**Crystals of space group C2/m: longitudinal speed of sound, minimum optical phonon frequency, maximum zone-centre phonon frequency without LO shift and mean nearest-neighbour distance**

This table covers longitudinal speed of sound, minimum optical phonon frequency, maximum zone-centre phonon frequency without LO shift and mean nearest-neighbour distance for 19 crystals of space group C2/m. The numbers come from calculations. They were run in MACE with MACE-MPA-0.

```
crystal     longitudinal speed of sound (km/s)  min. optical phonon at Γ (cm⁻¹)  max. phonon at Γ, no LO shift (cm⁻¹)  mean nearest-neighbour distance (Å)
CuAu3Sn4                                 3.050                            33.32                                 179.1                                2.760
NiAg2Hg                                  3.118                            24.66                                 172.0                                2.717
Mg2Ag5                                   3.651                            66.91                                 219.6                                2.902
Ba2Cu2O3                                 3.714                            48.99                                 739.8                                2.018
FePd3                                    4.838                            94.08                                 219.9                                2.687
Ru3PbO8                                  5.817                            53.76                                 617.6                                1.993
Zn6GeO7                                  5.821                          −162.69                                 469.9                                2.136
Al4NiCu                                  5.833                            80.19                                 379.3                                2.598
ZrGeO4                                   5.876                            81.40                                 849.0                                1.859
Fe2Ni3                                   5.888                           145.04                                 248.6                                2.482
Ta3NbO8                                  6.155                          −141.36                                 620.7                                2.012
ScInO3                                   6.164                            46.27                                 616.6                                2.076
Al6CuRu2                                 6.231                            89.77                                 402.5                                2.585
Ga4SnO8                                  6.273                            95.30                                 707.5                                1.909
CoNi4                                    6.300                           153.17                                 261.6                                2.483
Ta5WN6                                   6.353                            87.18                                 483.9                                2.206
ZrV2N3                                   7.064                           −53.60                                 528.6                                2.028
Zr2NbAl9                                 7.674                           135.35                                 377.1                                2.718
Sc3Al2InN6                               8.712                          −219.10                                 580.3                                2.118
```

A higher maximum zone-centre phonon frequency without LO shift mostly goes with a smaller mean nearest-neighbour distance. The link is not strict. Not every pair fits. Al4NiCu has the higher maximum zone-centre phonon frequency without LO shift, 379.3 cm⁻¹ compared with 248.6 cm⁻¹ for Fe2Ni3. Its mean nearest-neighbour distance, 2.598 Å, is larger than the 2.482 Å of Fe2Ni3.

The same kind of exception appears with Mg2Ag5 and NiAg2Hg. Mg2Ag5 has the higher maximum zone-centre phonon frequency without LO shift of the two. It has 219.6 cm⁻¹, and NiAg2Hg has 172.0 cm⁻¹. The mean nearest-neighbour distance of Mg2Ag5 is nonetheless larger. Mg2Ag5 has 2.902 Å, and NiAg2Hg has 2.717 Å. Mg2Ag5 has the largest mean nearest-neighbour distance in the table, at 2.902 Å. ZrGeO4 has the smallest, at 1.859 Å. Look at the negative entries in this table. A negative frequency here stands for an imaginary one. An imaginary frequency means the structure is not stable in this form.